# Computed Young's modulus, longitudinal speed of sound, density and transverse speed of sound for a set of crystals of space group Pm-3m that contain sulfur

Calculations with PET-OMAD-S in UPET supply the Young's modulus, longitudinal speed of sound, density and transverse speed of sound of the 12 crystals of space group Pm-3m that contain sulfur shown below.

| crystal | Young's modulus (GPa) | longitudinal speed of sound (km/s) | density (g/cm³) | transverse speed of sound (km/s) |
|---|---|---|---|---|
| Ba4Se3S | 54 | 3.72 | 4.92 | 2.078 |
| Ba4TeS3 | 56 | 3.89 | 4.62 | 2.172 |
| La3PbS4 | 73 | 4.55 | 6.28 | 2.066 |
| MgPb3S4 | 78 | 3.86 | 6.67 | 2.132 |
| Y3PbS4 | 79 | 4.64 | 5.76 | 2.251 |
| Cd3PbS4 | 81 | 4.06 | 6.60 | 2.176 |
| Cd3SnS4 | 84 | 4.43 | 5.92 | 2.325 |
| Sc3PbS4 | 99 | 5.26 | 5.04 | 2.741 |
| Mg3PbS4 | 102 | 5.36 | 4.25 | 3.103 |
| Ca3MgS4 | 103 | 6.64 | 2.67 | 3.981 |
| Ca4S3O | 112 | 6.80 | 2.76 | 4.069 |
| Y3ScS4 | 114 | 5.84 | 4.65 | 3.058 |

As a rule, the density and the transverse speed of sound move in opposite directions in this table, although individual crystals may depart from this. The tendency does not hold for Cd3PbS4 and Ba4Se3S. With a density of 6.60 g/cm³, Cd3PbS4 lies above Ba4Se3S at 4.92 g/cm³, yet the transverse speed of sound of Cd3PbS4 is higher, with 2.176 km/s against 2.078 km/s. Of the crystals in the table, MgPb3S4 has the highest density, at 6.67 g/cm³, and Ca3MgS4 the lowest, at 2.67 g/cm³. The series Sc3PbS4 5.04 g/cm³, Y3PbS4 5.76 g/cm³, La3PbS4 6.28 g/cm³ differs in one element only, taken successively down a group, and the density grows with each step.